Calculations with Stillinger-Weber in LAMMPS give the outward shift of the neighbours and maximum shift of a host atom of 14 zinc vacancies in crystals that contain selenium. The table collects the results.

| crystal | crystal structure | defect | mean outward shift of neighbours (Å) | max. shift of a host atom (Å) |
|---|---|---|---|---|
| Zn2Cd2TeSe3 | P3m1 | Zn vacancy (next to 1 Se and 3 Te), cell of 31 atoms | -0.218 | 0.34 |
| ZnCd2Te2Se | P3m1 | Zn vacancy, cell of 23 atoms | -0.389 | 0.52 |
| Zn5CdTeSe5 | Cm | Zn vacancy (site 3 of 5), cell of 35 atoms | -0.379 | 0.40 |
| ZnCd2TeSeS | Pmm2 | Zn vacancy (next to 2 S and 2 Te), cell of 23 atoms | -0.091 | 0.30 |
| Zn6Te2Se3S | P3m1 | Zn vacancy (site 5 of 6), cell of 35 atoms | 0.158 | 0.19 |
| ZnCdTeSe | Cm | Zn vacancy, +2.25% biaxial strain in the (11-20) plane, cell of 31 atoms | -0.017 | 0.34 |
| Zn3Se2S | P3m1 | Zn vacancy (next to 1 S and 3 Se), cell of 23 atoms | -0.227 | 0.32 |
| ZnHgSeS | R3m | Zn vacancy, cell of 27 atoms | 0.140 | 0.22 |
| Zn2Hg3Te4Se | R3m | Zn vacancy (next to 3 Se and 1 Te), cell of 29 atoms | 0.211 | 0.30 |
| Zn6SeS5 | P3m1 | Zn vacancy (site 5 of 6), cell of 35 atoms | -0.213 | 0.30 |
| Zn2Cd2SeS3 | P3m1 | Zn vacancy (next to 3 S and 1 Se), cell of 31 atoms | 0.134 | 0.19 |
| Zn7HgSe2S6 | Cm | Zn vacancy (site 5 of 7), cell of 31 atoms | -0.224 | 0.43 |
| Zn4Hg2SeS5 | R3m | Zn vacancy (site 1 of 4), cell of 35 atoms | -0.437 | 0.61 |
| Zn6TeSe3S2 | P3m1 | Zn vacancy (site 5 of 6), cell of 35 atoms | -0.208 | 0.30 |

At the top of the range lies the Zn vacancy in Zn2Hg3Te4Se, with an outward shift of the neighbours of 0.211 Å. At the bottom lies the Zn vacancy in Zn4Hg2SeS5, with -0.437 Å. The maximum shift of a host atom and the outward shift of the neighbours tend to move in opposite directions. Where the maximum shift of a host atom is larger, the outward shift of the neighbours is mostly smaller. Compare the Zn vacancy in ZnCdTeSe and the Zn vacancy in Zn6SeS5. The maximum shift of a host atom of the Zn vacancy in ZnCdTeSe is larger, at 0.34 Å against 0.30 Å. Yet its outward shift of the neighbours is larger: -0.017 Å against -0.213 Å. The same holds for the Zn vacancy in Zn2Hg3Te4Se and the Zn vacancy in Zn2Cd2SeS3. The maximum shift of a host atom of the Zn vacancy in Zn2Hg3Te4Se is 0.30 Å, and that of the Zn vacancy in Zn2Cd2SeS3 is 0.19 Å. Thus the Zn vacancy in Zn2Hg3Te4Se has the larger maximum shift of a host atom. Its outward shift of the neighbours of 0.211 Å is nevertheless larger than the 0.134 Å of the Zn vacancy in Zn2Cd2SeS3.